Using the unnamed code at the rVV10 level, we have calculated the lattice parameter c, density of states near the Fermi level, mean nearest-neighbour distance and density of 6 crystals of space group P-31m, and the table below sets them side by side.

| crystal | c (Å) | DOS within 0.2 eV of the Fermi level (states/eV per atom) | mean nearest-neighbour distance (Å) | density (g/cm³) |
|---|---|---|---|---|
| AlPbTe3 | 6.691 | 0.8 | 2.887 | 6.208 |
| VMoCl6 | 5.839 | 0.6 | 2.409 | 3.164 |
| VMoI6 | 6.470 | 0.6 | 2.790 | 5.394 |
| VMoBr6 | 6.111 | 0.6 | 2.574 | 4.647 |
| Ge2Te3 | 7.029 | 0.5 | 2.682 | 5.686 |
| HfTi2Se6 | 6.115 | 0.3 | 2.610 | 5.851 |

On the whole, crystals with a larger lattice parameter c also tend to have a larger mean nearest-neighbour distance, although the trend is not without exceptions. The tendency does not hold for Ge2Te3 and AlPbTe3. With a larger lattice parameter c (7.029 Å against 6.691 Å), Ge2Te3 still has a smaller mean nearest-neighbour distance (2.682 Å against 2.887 Å). The lattice parameter c ranges from 5.839 Å for VMoCl6 up to 7.029 Å for Ge2Te3. Consider VMoCl6 5.839 Å, VMoBr6 6.111 Å, VMoI6 6.470 Å. Here one element moves down its group of the periodic table, and the lattice parameter c grows steadily from one member to the next. Averaging over the 3 crystals that contain vanadium, we obtain a lattice parameter c of 6.140 Å, whereas the rest of the table gives 6.612 Å.